## Numerical experiment: mean nearest-neighbour distance, minimum optical phonon frequency and bulk modulus of crystals that contain phosphorus

Recorded below are the mean nearest-neighbour distance, minimum optical phonon frequency and bulk modulus of 7 crystals that contain phosphorus. Every value was calculated with BLYP using SIESTA 5.4.2.

| crystal | structure | mean nearest-neighbour distance (Å) | min. optical phonon at Γ (cm⁻¹) | bulk modulus (GPa) |
|---|---|---|---|---|
| Li4CdP2 | R-3m | 2.55 | 58 | 30.34 |
| Sc2PI3 | P4/mmm | 2.88 | −135 | 42.25 |
| Al4AsP3 | R3m | 2.43 | 76 | 70.04 |
| CaZrP2 | R-3m | 2.77 | 121 | 74.66 |
| Al2PN | P3m1 | 2.07 | 155 | 97.39 |
| AlB2PN2 | P3m1 | 1.68 | 171 | 179.51 |
| B3PN2 | Imm2 | 1.67 | 385 | 234.72 |

The largest mean nearest-neighbour distance belongs to Sc2PI3 (2.88 Å) and the smallest to B3PN2 (1.67 Å). The minimum optical phonon frequency and the mean nearest-neighbour distance broadly run against each other: crystals whose minimum optical phonon frequency is higher mostly have a smaller mean nearest-neighbour distance. A departure from this is found for CaZrP2 and Li4CdP2. Although the minimum optical phonon frequency of CaZrP2 is higher (121 cm⁻¹ versus 58 cm⁻¹), its mean nearest-neighbour distance is larger (2.77 Å versus 2.55 Å). Any negative phonon frequency in the table is to be read as an imaginary frequency. It indicates that the structure is unstable in this form.